**Films that contain sulfur with their computed surface energy and band gap**

The table below lists the surface energy and band gap of 12 films that contain sulfur. All values were calculated with PBEsol in VASP 6.6.1.

```
crystal          crystal structure    film  surface energy (J/m²)  band gap (eV)
Hg2SeS(11-20)                 P3m1   4.3 Å                   0.14            1.5
Pb4TeSe2S(100)              I4/mmm   6.2 Å                   0.17            1.0
CuSbS2(100)                 Pmn2_1   3.9 Å                   0.20            0.0
Ti2GaSeS2(100)                  C2  14.1 Å                   0.23            0.0
SnPbSeS(11-20)                P3m1   8.2 Å                   0.30            0.6
SnS(110)                      Pnma   3.8 Å                   0.30            0.9
MgCd3Se2S2(010)                 Cm   4.2 Å                   0.35            2.3
GaCuS2(11-20)                 P3m1   5.6 Å                   0.37            0.9
Na2S(001)                     Pnma   8.3 Å                   0.40            1.9
Al2GaInS6(010)                  Cm   3.7 Å                   0.46            1.4
KGdS2(11-20)                  R-3m   6.1 Å                   0.81            1.1
LuS(10-10)               NiAs type   9.4 Å                   1.01            0.0
```

In this table the surface energy and the band gap show no clear relation to each other. The highest surface energy in the table belongs to LuS(10-10), at 1.01 J/m². At the other end, Hg2SeS(11-20) has the lowest surface energy, at 0.14 J/m². Among these crystals, 5 contain selenium. Their mean surface energy is 0.24 J/m², while the rest have a mean surface energy of 0.51 J/m².